Volume per atom, minimum optical phonon frequency and formation energy for crystals of space group R3m

For 9 crystals of space group R3m I ran PET-OMat-S+D3(BJ) calculations in UPET. The table shows the resulting volume per atom, minimum optical phonon frequency and formation energy.

```json
[
  {"crystal": "ZrHfNi2Sn2", "volume per atom (Å³)": 18.5, "min. optical phonon at Γ (cm⁻¹)": 114.7, "formation energy (eV/atom)": -0.7017},
  {"crystal": "Y2Sc2InN5", "volume per atom (Å³)": 12.8, "min. optical phonon at Γ (cm⁻¹)": 86.5, "formation energy (eV/atom)": -1.5641},
  {"crystal": "LuAgTeSe", "volume per atom (Å³)": 24.8, "min. optical phonon at Γ (cm⁻¹)": 54.4, "formation energy (eV/atom)": -0.9659},
  {"crystal": "BiSbS3", "volume per atom (Å³)": 24.7, "min. optical phonon at Γ (cm⁻¹)": 47.0, "formation energy (eV/atom)": -0.4033},
  {"crystal": "Zn2PBr", "volume per atom (Å³)": 23.3, "min. optical phonon at Γ (cm⁻¹)": 46.1, "formation energy (eV/atom)": -0.4237},
  {"crystal": "K4PbCS", "volume per atom (Å³)": 34.9, "min. optical phonon at Γ (cm⁻¹)": 25.2, "formation energy (eV/atom)": 0.0092},
  {"crystal": "Cd4HgS5", "volume per atom (Å³)": 25.3, "min. optical phonon at Γ (cm⁻¹)": 22.4, "formation energy (eV/atom)": -0.5850},
  {"crystal": "K4PbSeC", "volume per atom (Å³)": 36.8, "min. optical phonon at Γ (cm⁻¹)": 19.3, "formation energy (eV/atom)": 0.0252},
  {"crystal": "Sc4CdAs4S", "volume per atom (Å³)": 27.2, "min. optical phonon at Γ (cm⁻¹)": 12.9, "formation energy (eV/atom)": -0.7846}
]
```

In general, the minimum optical phonon frequency goes down as the volume per atom goes up. Where the volume per atom is larger, the minimum optical phonon frequency tends to be lower. I'd point to LuAgTeSe and Zn2PBr as one exception. The volume per atom is 24.8 Å³ for LuAgTeSe and 23.3 Å³ for Zn2PBr, while the minimum optical phonon frequency is 54.4 cm⁻¹ for LuAgTeSe and 46.1 cm⁻¹ for Zn2PBr, so the minimum optical phonon frequency of LuAgTeSe is higher despite its larger volume per atom. I get a mean minimum optical phonon frequency of 26.9 cm⁻¹ for the 4 crystals that contain sulfur and 64.2 cm⁻¹ for all others. These results don't settle whether each crystal can be made, and some of them are purely hypothetical.